Table 1 gives calculated values of band gaps for 11 crystals that contain zinc. The calculations used PBE and were run in VASP. All calculations start from structures that had been relaxed with r2SCAN. The mean atomic mass is included for reference. It is obtained from the formula rather than computed. These calculations leave open whether each crystal can be prepared. A number of them exist only on paper.

```
crystal     structure  band gap (eV)  mean atomic mass (u)
ZnIn2Se4         Aem2          0.974                 87.27
Cu2ZnSnSe4      I-42m          0.000                 78.38
ZnIn2Se4       spinel          0.174                 87.27
ZnAlGaO4         Imma          3.292                 32.30
ZnIn2Se4        I-42m          0.914                 87.27
Zn2PHO5           P-1          3.442                 26.97
ZnSiN2           R-3m          2.295                 30.37
Zn4Te3Se        I-42m          1.155                 90.41
CdZnS2            R3m          1.337                 60.48
Zn2AsHO5          P-1          2.506                 31.85
Zn2TeSe          R-3m          0.000                 84.33
```

Where the mean atomic mass is higher, the band gap is usually smaller. One exception concerns Zn4Te3Se and Cu2ZnSnSe4. Of the two, Zn4Te3Se has the higher mean atomic mass, at 90.41 u compared with 78.38 u. Its band gap of 1.155 eV is nevertheless larger than the 0.000 eV found for Cu2ZnSnSe4. The mean band gap is 3.080 eV over the 3 crystals that contain oxygen. Over all other crystals it is 0.856 eV.